### Calculated c-axis product of resistivity and mean free path and lattice parameter c for crystals of the CdI2 type

Here we look at 11 crystals of the CdI2 type. Their c-axis product of resistivity and mean free path and lattice parameter c were calculated with r2SCAN, using the unnamed plane-wave code, and are given in the table. Only the mean atomic mass is not a calculated result here. It follows from the formula alone.

```
crystal  mean atomic mass (u)  c-axis product of resistivity and mean free path (×10⁻¹⁶ Ω m²)   c (Å)
NbW2                      154                                                           8.473  2.7708
Ta2Nb                     152                                                           5.606  2.8719
AsTe2                     110                                                           6.545  5.4855
Cu2Ir                     106                                                           8.922  6.2935
Sn2O                       84                                                          22.117  6.6976
Nb2Si                      71                                                          15.994  5.3135
Nb2C                       66                                                          22.963  4.9824
CdSi2                      56                                                          14.052  4.9539
V2C                        38                                                          20.093  4.5027
Ti2O                       37                                                          11.173  4.8096
Ti2C                       36                                                          24.515  4.9154
```

When we compare the c-axis product of resistivity and mean free path with the mean atomic mass, we see that a larger c-axis product of resistivity and mean free path usually comes with a lower mean atomic mass. Sn2O and Ti2O depart from this pattern. The c-axis product of resistivity and mean free path is larger for Sn2O (22.117 ×10⁻¹⁶ Ω m²) than for Ti2O (11.173 ×10⁻¹⁶ Ω m²), yet the mean atomic mass of Sn2O, at 84 u, is higher than the 37 u found for Ti2O. On average, the c-axis product of resistivity and mean free path is 22.524 ×10⁻¹⁶ Ω m² for the 3 crystals that contain carbon and 11.610 ×10⁻¹⁶ Ω m² for the rest. The c-axis product of resistivity and mean free path ranges from 5.606 ×10⁻¹⁶ Ω m² for Ta2Nb up to 24.515 ×10⁻¹⁶ Ω m² for Ti2C.